**Table of elastic constant C33 and longitudinal speed of sound for crystals that contain lanthanum**

This page collects calculated elastic constant C33 and longitudinal speed of sound for 7 crystals that contain lanthanum. The calculations used PET-OMat-S in UPET. The mean atomic mass is not a calculated result. It follows from the formula.

```
crystal     structure  mean atomic mass (u)  C33 (GPa)  longitudinal speed of sound (km/s)
La2VAlO6       P4/mmm                    45      276.3                                 6.8
LiLaSb2O7       I-4m2                    46       74.3                                 5.0
La2AlCoO6      P4/mmm                    46      328.9                                 6.9
LaEuTi2O6      P4/mmm                    48      319.1                                 6.7
NaLaNi4Si2      P-6m2                    57       85.5                                 4.5
LaPd2Si3       P6/mmm                    73      212.2                                 4.8
La2GaIn        P4/mmm                   116       60.7                                 3.4
```

The elastic constant C33 ranges from 60.7 GPa for La2GaIn to 328.9 GPa for La2AlCoO6. In this table, longitudinal speed of sound and elastic constant C33 tend to rise together. An example against the trend: La2VAlO6 has a longitudinal speed of sound of 6.8 km/s, LaEuTi2O6 one of 6.7 km/s. The elastic constant C33 of La2VAlO6 is 276.3 GPa, which is lower than 319.1 GPa for LaEuTi2O6.